Crystals that contain aluminium and their calculated volume per atom and formation energy

Let's start with the table. It holds the volume per atom and formation energy of 7 crystals that contain aluminium, all computed with MACE-MPA-0 in MACE.

| crystal | structure | volume per atom (Å³) | formation energy (eV/atom) |
|---|---|---|---|
| Al4CuAg | I422 | 16.44 | -0.02 |
| AlAs | Pa-3 | 21.82 | -0.34 |
| AlGaPN | Pmn2_1 | 15.59 | -0.49 |
| Al4CoPtRu2 | P4/mmm | 13.34 | -0.77 |
| Al2GaB3N6 | P3m1 | 8.43 | -0.80 |
| ZrAl2PbO6 | I-42m | 10.78 | -2.69 |
| ScAlO3 | Pnma | 9.54 | -3.42 |

The formation energy is highest for Al4CuAg (-0.02 eV/atom) and lowest for ScAlO3 (-3.42 eV/atom). If you sort by volume per atom, the formation energy tends to climb along with it. It is a tendency, not a strict rule. Not every pair fits. For AlAs the volume per atom is 21.82 Å³ and for Al4CuAg it is 16.44 Å³, so AlAs is ahead there. Its formation energy, however, is lower: -0.34 eV/atom for AlAs, -0.02 eV/atom for Al4CuAg. These results say nothing about whether every crystal here can be made. Some are known only on paper.